Calculated longitudinal speed of sound and Young's modulus for crystals of two elements

We calculated the longitudinal speed of sound and Young's modulus of 12 crystals of two elements with SevenNet-l3i5. The calculations were run in SevenNet 0.13.0, and the results are collected in the table below.

| crystal | longitudinal speed of sound (km/s) | Young's modulus (GPa) |
|---|---|---|
| GaN (wurtzite) | 7.1 | 241 |
| ZrO2 (P2_1/c) | 7.1 | 208 |
| NiF2 (P4_2/mnm) | 6.1 | 108 |
| Al5Ru (I4/mcm) | 6.1 | 79 |
| NiPd (Imma) | 5.0 | 169 |
| SiSn (Pmma) | 4.5 | 64 |
| AuPt (WC type) | 3.6 | 123 |
| AuPt (R-3m) | 3.5 | 112 |
| PbS (rock salt) | 3.4 | 65 |
| HgS (wurtzite) | 3.1 | 37 |
| Cd7Pd3 (Im-3m) | 3.0 | 29 |
| Cd3Sb2 (Pn-3m) | 2.7 | 19 |

Broadly, the longitudinal speed of sound follows the Young's modulus: a higher Young's modulus mostly goes with a higher longitudinal speed of sound. AuPt (WC type) and Al5Ru show an exception. The Young's modulus is higher for AuPt (WC type) (123 GPa, against 79 GPa for Al5Ru), yet the longitudinal speed of sound of AuPt (WC type) is lower: 3.6 km/s against 6.1 km/s. Another case that does not follow the tendency involves AuPt (R-3m) and SiSn. With 112 GPa, the Young's modulus of AuPt (R-3m) is higher than the 64 GPa of SiSn, while the longitudinal speed of sound of AuPt (R-3m) is lower, 3.5 km/s against 4.5 km/s.